Mean nearest-neighbour distance, density and maximum zone-centre phonon frequency without LO shift for a set of crystals that contain copper

The mean nearest-neighbour distance, density and maximum zone-centre phonon frequency without LO shift given here for 15 crystals that contain copper came from MACE-MPA-0 calculations run in MACE 0.3.16.

| crystal | structure | mean nearest-neighbour distance (Å) | density (g/cm³) | max. phonon at Γ, no LO shift (cm⁻¹) |
|---|---|---|---|---|
| Cu7Ag2Sn3 | P3m1 | 2.6544 | 8.96 | 177 |
| SrAl2Cu2O6 | I4/mcm | 1.8375 | 3.89 | 926 |
| CdCuO2 | R3m | 2.0410 | 6.06 | 462 |
| CuO | wurtzite | 1.9554 | 5.72 | 429 |
| CuPtMo6 | Pm-3 | 2.5336 | 11.21 | 181 |
| Sc2CuPbO6 | P-6m2 | 2.0455 | 5.91 | 629 |
| Cu3AgPt2 | Pm | 2.6277 | 13.31 | 213 |
| La2CuAgSb4 | P-4m2 | 3.0109 | 7.42 | 144 |
| Cu3Sn | P6_3/mmc | 2.6378 | 8.86 | 194 |
| Al3Ni2Cu3 | P-6m2 | 2.3960 | 6.10 | 361 |
| Cu2Si | P-62m | 2.4976 | 6.97 | 322 |
| CuRu | C2/m | 2.5127 | 10.51 | 196 |
| Al7Co4Cu3 | P3m1 | 2.4622 | 5.61 | 334 |
| AlCuPt | Fmmm | 2.4935 | 9.79 | 347 |
| TiZnCu2S4 | Pmn2_1 | 2.3194 | 3.91 | 389 |

The maximum zone-centre phonon frequency without LO shift was highest for SrAl2Cu2O6 and lowest for La2CuAgSb4, with values of 926 cm⁻¹ and 144 cm⁻¹. In most pairs of crystals, the one with the higher maximum zone-centre phonon frequency without LO shift had the smaller mean nearest-neighbour distance. Not every pair followed it. Sc2CuPbO6 had a higher maximum zone-centre phonon frequency without LO shift than CuO (629 cm⁻¹ against 429 cm⁻¹), but a mean nearest-neighbour distance of 2.0455 Å, which was larger than the 1.9554 Å of CuO. Of the crystals in the table, 4 contain oxygen. Their mean maximum zone-centre phonon frequency without LO shift was 612 cm⁻¹, against 260 cm⁻¹ for the others.